### The effective electron mass, effective hole mass and minimum direct gap of crystals that contain germanium

The table below lists the calculated effective electron mass, effective hole mass and minimum direct gap of 11 crystals that contain germanium, obtained with LDA in GPAW 26.7.0. The structures used here come from a prior relaxation with r2SCAN.

\begin{tabular}{lrrrr}
\hline
crystal & structure & electron mass (mₑ) & hole mass (mₑ) & minimum direct gap (eV) \\
\hline
Mg2GeSnO6 & Cc & 0.351 & 4.4 & 2.19 \\
Si2GeSnO8 & C2 & 0.594 & 3.3 & 3.34 \\
ZnGe2O5 & P-1 & 0.250 & 2.7 & 2.12 \\
ZrSi2GeO8 & Cm & 0.587 & 2.6 & 4.21 \\
Hf3Si6Ge3N16 & P1 & 0.527 & 2.2 & 2.94 \\
GeSnO4 & Cmmm & 0.191 & 1.3 & 0.96 \\
Ag2GeS3 & Cmc2\_1 & 0.100 & 0.9 & 0.53 \\
GeSnN2 & Ima2 & 0.266 & 0.6 & 1.57 \\
ZrPtGe & half-Heusler & 1.101 & 0.4 & 1.78 \\
AlGeP & P3m1 & 0.342 & 0.2 & 0.98 \\
SiGe2 & Imma & 0.166 & 0.1 & 0.34 \\
\hline
\end{tabular}

The largest minimum direct gap in the table belongs to ZrSi2GeO8 (4.21 eV), and the smallest to SiGe2 (0.34 eV). Looking down the table, the crystals with a larger effective electron mass mostly show a larger minimum direct gap as well. Still, there are departures from the trend, such as ZrPtGe and Hf3Si6Ge3N16. Here ZrPtGe has the larger effective electron mass, at 1.101 mₑ against 0.527 mₑ, while its minimum direct gap is smaller, at 1.78 eV against 2.94 eV. Splitting the table helps here: the 4 crystals that contain silicon average 2.71 eV in minimum direct gap, the remaining ones 1.45 eV.

Calculations of this kind do not tell us whether all of these crystals can actually be made, and some of them exist only on paper.